# Single layers: effective electron mass, mean nearest-neighbour distance, effective hole mass and minimum direct gap

The table lists effective electron mass, mean nearest-neighbour distance, effective hole mass and minimum direct gap for 9 single layers. All values were calculated with PW91 in SIESTA.

```
crystal  electron mass (mₑ)  mean nearest-neighbour distance (Å)  hole mass (mₑ)  minimum direct gap (eV)
SnSe2                  0.34                                 2.77           0.392                     1.12
ZrSe2                  0.38                                 2.71           0.178                     1.12
HfSe2                  0.34                                 2.69           0.183                     1.50
ScTeI                  0.84                                 2.92           0.422                     1.78
BiTeI                  0.20                                 3.16           0.837                     1.94
YTeI                   0.69                                 3.06           0.561                     2.46
PbI2                   0.29                                 3.29           1.348                     2.93
PbCl2                  0.46                                 2.96           1.905                     3.63
CdF2                   0.56                                 2.29           3.735                     3.92
```

At the top of the effective hole mass range is CdF2, with 3.735 mₑ. At the bottom is ZrSe2, with 0.178 mₑ. The trend is positive. A larger effective hole mass usually comes with a larger minimum direct gap. SnSe2 and HfSe2 form an exception. SnSe2 has a larger effective hole mass (0.392 mₑ against 0.183 mₑ). Its minimum direct gap is smaller all the same (1.12 eV against 1.50 eV). Split the table by whether the crystals contain selenium. The 3 that do average 0.251 mₑ in effective hole mass. The rest average 1.468 mₑ.